Films that contain yttrium, computed mean nearest-neighbour distance and work function

This entry records calculated mean nearest-neighbour distance and work function for 9 films that contain yttrium. All values were obtained with PBE as implemented in VASP 6.6.1.

| crystal | crystal structure | film | mean nearest-neighbour distance (Å) | work function (eV) |
|---|---|---|---|---|
| NaYInAg(110) | – | 8 Å, In at the surface | 3.1151 | 3.4 |
| YSb(001) | rock salt | 18.6 Å | 3.0700 | 4.2 |
| YIn3(111) | Cu3Au type | 5.4 Å | 3.0649 | 3.5 |
| LaYAs2(001) | – | 12 Å, La at the surface | 2.9105 | 3.3 |
| Li3Y2Ag5(110) | – | 11 Å, Y at the surface | 2.7454 | 3.0 |
| YGa2(11-20) | P6/mmm | 10.6 Å | 2.7203 | 4.3 |
| YZn4Au(11-20) | P6/mmm | 8.8 Å | 2.6999 | 3.9 |
| LuYC(11-20) | – | 7 Å, Lu at the surface | 2.2731 | 2.9 |
| YNi2B2C(100) | I4/mmm | 5.3 Å | 1.8334 | 4.0 |

Comparing the work function with the mean nearest-neighbour distance across the table reveals no clear pattern. The work function ranges from 2.9 eV for LuYC(11-20) to 4.3 eV for YGa2(11-20).